Calculated distance to the site's neighbours and change in volume per atom for tantalum-doped crystals that contain oxygen

For 11 tantalum-doped crystals that contain oxygen, the distance to the site's neighbours and change in volume per atom were computed at the MACE-MPA-0 level with MACE 0.3.16. The table gives the results.

| crystal | crystal structure | defect | mean distance to neighbours (Å) | change in volume (%) |
|---|---|---|---|---|
| ZrTi2Pb3O9 | Cmm2 | Ta-doped, cell of 30 atoms | 1.8659 | -3.6 |
| ZrHfO4 | I-4m2 | Ta-doped, cell of 30 atoms | 2.0241 | -1.1 |
| BaZrO3 | I4/mcm | Ta-doped, cell of 40 atoms | 2.0347 | -1.1 |
| HfO2 | P4_2/nmc | Ta-doped, cell of 24 atoms | 1.9432 | -0.6 |
| Ni3TeO6 | R3 | Ta-doped, cell of 40 atoms | 2.0082 | -0.4 |
| Ba2SrTi3O9 | Cm | Ta-doped, cell of 30 atoms | 2.0149 | -0.1 |
| Na2MoO4 | spinel | Ta-doped, cell of 56 atoms | 1.8820 | 0.2 |
| LiNbO3 | R3c | Ta-doped, cell of 70 atoms | 2.0253 | 0.3 |
| MoO2 | P4_2/mnm | Ta-doped, cell of 24 atoms | 2.0160 | 0.3 |
| SrTiO3 | cubic perovskite | Ta-doped, cell of 35 atoms | 1.9937 | 1.6 |
| ZnO | wurtzite | Ta-doped, cell of 36 atoms | 1.8974 | 4.3 |

At the top of the change in volume per atom range stands Ta-doped ZnO with 4.3 %. At the bottom stands Ta-doped ZrTi2Pb3O9 with -3.6 %. In these data, the change in volume per atom does not follow the distance to the site's neighbours in any clear way. The 3 crystals that contain zirconium have a mean change in volume per atom of -1.9 %, the others one of 0.7 %.